### Density of states near the Fermi level, change in volume per atom and distance to the site's neighbours in point defects in crystals that contain iron

The table below lists the density of states near the Fermi level, change in volume per atom and distance to the site's neighbours of 10 point defects in crystals that contain iron, all calculated with r2SCAN in the unnamed code.

| crystal | crystal structure | defect | DOS within 0.4 eV of the Fermi level (states/eV per atom) | change in volume (%) | mean distance to neighbours (Å) |
|---|---|---|---|---|---|
| Fe3CoNi4Pd4 | Pmm2 | 16.7% Mn | 0.579 | 0.54 | 2.611 |
| FeCo2Ge | Heusler | 25% Ni | 0.439 | -0.66 | 2.458 |
| Zr2Fe | I4/mcm | Mn-doped, cell of 24 atoms | 1.011 | 0.15 | 2.740 |
| FeTe2 | Pnnm | As-doped, cell of 24 atoms | 0.309 | -1.91 | 2.476 |
| VAlFe2 | Heusler | Zn-doped, cell of 32 atoms | 0.185 | 1.18 | 2.496 |
| Fe | fcc | Al-doped, cell of 27 atoms | 0.814 | -0.15 | 2.574 |
| Fe6Co6NiPt | P4mm | 8.33% Ru | 0.587 | 1.25 | 2.699 |
| AlFe3 | Fm-3m | 12.5% Pb | 0.749 | 2.32 | 2.617 |
| FeCo2Si | Heusler | Ni-doped, cell of 32 atoms | 0.343 | -0.13 | 2.418 |
| FeNi | P4/mmm | Al-doped, cell of 32 atoms | 0.601 | 0.29 | 2.523 |

Crystals with a higher density of states near the Fermi level tend to have a larger distance to the site's neighbours as well. Compare Al-doped Fe and Fe6Co6NiPt with 8.33% Ru: the density of states near the Fermi level is higher for Al-doped Fe (0.814 states/eV per atom, against 0.587 states/eV per atom), while the distance to the site's neighbours is smaller (2.574 Å, against 2.699 Å).

FeCo2Ge with 25% Ni and Zn-doped VAlFe2 also go against the trend. Although FeCo2Ge with 25% Ni has the higher density of states near the Fermi level of the two (0.439 states/eV per atom versus 0.185 states/eV per atom), the distance to the site's neighbours of FeCo2Ge with 25% Ni is smaller: 2.458 Å, compared with 2.496 Å for Zn-doped VAlFe2. The density of states near the Fermi level ranges from 0.185 states/eV per atom for Zn-doped VAlFe2 up to 1.011 states/eV per atom for Mn-doped Zr2Fe.